### Calculated outward shift of the neighbours, maximum shift of a host atom and defect formation energy of point defects in crystals that contain silicon

The table lists outward shift of the neighbours, maximum shift of a host atom and defect formation energy for 11 point defects in crystals that contain silicon, calculated with PBE in GPAW 26.7.0.

| crystal | crystal structure | defect | mean outward shift of neighbours (Å) | max. shift of a host atom (Å) | defect formation energy (eV) |
|---|---|---|---|---|---|
| SiGeSn2 | R3m | Ge-on-Sn antisite (next to 1 Ge and 3 Sn), cell of 28 atoms | -0.132 | 0.140 | -0.224 |
| W3MoSi8 | P2/m | W vacancy (site 1 of 2), cell of 23 atoms | -0.058 | 0.082 | 3.115 |
| CaZn2Si2 | Imm2 | Si vacancy (4-fold site), cell of 24 atoms | 0.009 | 0.096 | 0.543 |
| Si3Ge3N8 | Imm2 | Si vacancy (4-fold site), cell of 27 atoms | 0.340 | 0.468 | 8.635 |
| SiGe2Sn | Cm | Sn-on-Ge antisite (site 2 of 4), cell of 32 atoms | 0.130 | 0.135 | 0.333 |
| W2MoSi6 | C222 | Mo vacancy, cell of 35 atoms | -0.076 | 0.119 | 2.540 |
| SiC | I-4m2 | C vacancy, −1.2% biaxial strain in the (001) plane, cell of 31 atoms | -0.070 | 0.237 | 3.451 |
| Si3Ge2C | Imm2 | C-on-Ge antisite, cell of 30 atoms | -0.341 | 0.378 | 0.973 |
| WSiC2 | P3m1 | C-on-Si antisite (site 1 of 2), cell of 32 atoms | -0.217 | 0.350 | 3.224 |
| SiGe | Cm | Ge-on-Si antisite (site 4 of 5), cell of 30 atoms | 0.044 | 0.045 | 0.060 |
| SiGe4SnN8 | C2/m | N vacancy (next to 3 Ge and 1 Sn), cell of 27 atoms | -0.026 | 0.341 | 1.617 |

Sorting by outward shift of the neighbours leaves the maximum shift of a host atom without a clear pattern.